**Crystals of space group Pnma: mean nearest-neighbour distance and longitudinal speed of sound**

Here are 16 crystals of space group Pnma with their mean nearest-neighbour distance and longitudinal speed of sound. These values come from PET-OMAD-S calculations run in UPET.

```
crystal	mean nearest-neighbour distance (Å)	longitudinal speed of sound (km/s)
Sr2Sn	3.338	3.163
Sr2Ge	3.171	3.628
Sr2Si	3.168	4.043
Ca2Si	2.998	5.484
PbBr2	2.976	2.033
Mg2Ge	2.706	4.856
BaZrS3	2.635	4.477
ZrPtSi	2.563	5.281
IrGe	2.480	4.325
TiSi	2.466	7.939
LiAgS	2.399	2.898
TiCoSi	2.368	7.163
CaF2	2.297	5.772
ZrO2	1.991	6.709
CoB	1.949	8.336
Ta2C3	1.827	6.263
```

Of all the entries, PbBr2 has the lowest longitudinal speed of sound (2.033 km/s), while CoB has the highest (8.336 km/s). Looking down the columns, crystals with a larger mean nearest-neighbour distance usually show a lower longitudinal speed of sound. Ca2Si and LiAgS go against the trend. The mean nearest-neighbour distance is larger for Ca2Si (2.998 Å versus 2.399 Å), but the longitudinal speed of sound of Ca2Si (5.484 km/s) is higher than that of LiAgS (2.898 km/s).